Here we look at 12 crystals that contain aluminium. For each one, LDA calculations in the unnamed plane-wave code gave the mean nearest-neighbour distance and minimum optical phonon frequency shown in the table.

| crystal | structure | mean nearest-neighbour distance (Å) | min. optical phonon at Γ (cm⁻¹) |
|---|---|---|---|
| AlN | wurtzite | 1.8763 | 240 |
| Al2InBP4 | R3m | 2.2254 | 56 |
| YSc2Al2N5 | Imm2 | 2.1157 | −183 |
| AlAgO2 | P3m1 | 1.8519 | 39 |
| Al2Ru | Fddd | 2.5460 | 135 |
| AlNi2Mo | Heusler | 2.5079 | 144 |
| AlGa4In3As8 | R3m | 2.4598 | 40 |
| Al3Co | P4/mmm | 2.4944 | 95 |
| GaAlN2 | P3m1 | 1.8930 | 185 |
| ScAl2BiO6 | P4/mmm | 1.9588 | −258 |
| Al2CoCu | Cmmm | 2.4149 | −61 |
| AlFe2Mo | Heusler | 2.4819 | 210 |

The highest minimum optical phonon frequency in the table belongs to AlN (240 cm⁻¹), the lowest to ScAl2BiO6 (−258 cm⁻¹). Compare the minimum optical phonon frequency and mean nearest-neighbour distance columns: no clear pattern links them. Negative entries here are imaginary frequencies written as negative numbers. Each one shows that the structure is not stable in this form.